## Density and lattice parameter a for a set of crystals of space group Pm-3m that contain nitrogen

Below are 8 crystals of space group Pm-3m that contain nitrogen. Their density and lattice parameter a come from PBEsol calculations run in the unnamed plane-wave code. The mean atomic mass is read off the formula, so it does not depend on the calculations.

| crystal | density (g/cm³) | mean atomic mass (u) | a (Å) |
|---|---|---|---|
| Ca3SbN | 3.84 | 51 | 4.80 |
| Sr3AsN | 4.56 | 70 | 5.04 |
| Cu3N | 6.37 | 51 | 3.77 |
| Mn3SiN | 6.91 | 41 | 3.68 |
| Mn3GeN | 8.14 | 50 | 3.72 |
| Co4N | 8.39 | 50 | 3.67 |
| PdCu3N | 9.27 | 62 | 3.82 |
| W3N4 | 13.82 | 87 | 4.18 |

The lattice parameter a is largest for Sr3AsN (5.04 Å) and smallest for Co4N (3.67 Å). The mean atomic mass and the lattice parameter a tend to go together. A higher mean atomic mass usually comes with a larger lattice parameter a. PdCu3N and Ca3SbN go the other way. Although the mean atomic mass of PdCu3N is higher (62 u versus 51 u), its lattice parameter a of 3.82 Å is smaller than the 4.80 Å found for Ca3SbN. A similar mean atomic mass does not mean a similar lattice parameter a: Ca3SbN and Mn3GeN have mean atomic masses of 51 u and 50 u but lattice parameters a of 4.80 Å and 3.72 Å.